Calculated density and mean nearest-neighbour distance of crystals that contain sulfur

We calculated the density and mean nearest-neighbour distance of 15 crystals that contain sulfur with PBEsol as implemented in Quantum ESPRESSO, and the values are collected in the table. Unlike the other columns, the mean atomic mass was derived from the chemical formula rather than from the calculations.

| crystal | structure | density (g/cm³) | mean nearest-neighbour distance (Å) | mean atomic mass (u) |
|---|---|---|---|---|
| Ba2SO | Pmma | 5.29 | 2.85 | 81 |
| HgPbSeS | R3m | 8.95 | 2.83 | 130 |
| PbS | zinc blende | 5.69 | 2.83 | 120 |
| Hf2As2S | P-3m1 | 8.35 | 2.62 | 108 |
| MgHg3Se2S2 | R3m | 6.66 | 2.56 | 106 |
| LiZr2S4 | C2/m | 3.84 | 2.55 | 45 |
| CuWPb2S6 | I4/m | 7.07 | 2.46 | 85 |
| RbCr5S8 | C2/m | 3.94 | 2.41 | 43 |
| Ti2InTlS6 | Pmm2 | 4.47 | 2.41 | 61 |
| PdSeS | P2_1/c | 6.10 | 2.28 | 72 |
| Zn4SO3 | Pm-3m | 6.28 | 2.24 | 43 |
| Mn2S3 | R-3c | 4.78 | 2.24 | 41 |
| LiAlS2 | R3m | 2.09 | 2.23 | 25 |
| NbS2F | Amm2 | 3.05 | 2.15 | 44 |
| Y2Ni2S3O3 | P-4m2 | 5.02 | 2.14 | 44 |

The mean nearest-neighbour distance tended to be larger where the mean atomic mass was higher, with some exceptions. The trend was broken by Y2Ni2S3O3 and Mn2S3: although the mean atomic mass was higher for Y2Ni2S3O3 (44 u) than for Mn2S3 (41 u), the mean nearest-neighbour distance of Y2Ni2S3O3 was smaller, at 2.14 Å against 2.24 Å. The mean nearest-neighbour distance was largest for Ba2SO (2.85 Å) and smallest for Y2Ni2S3O3 (2.14 Å).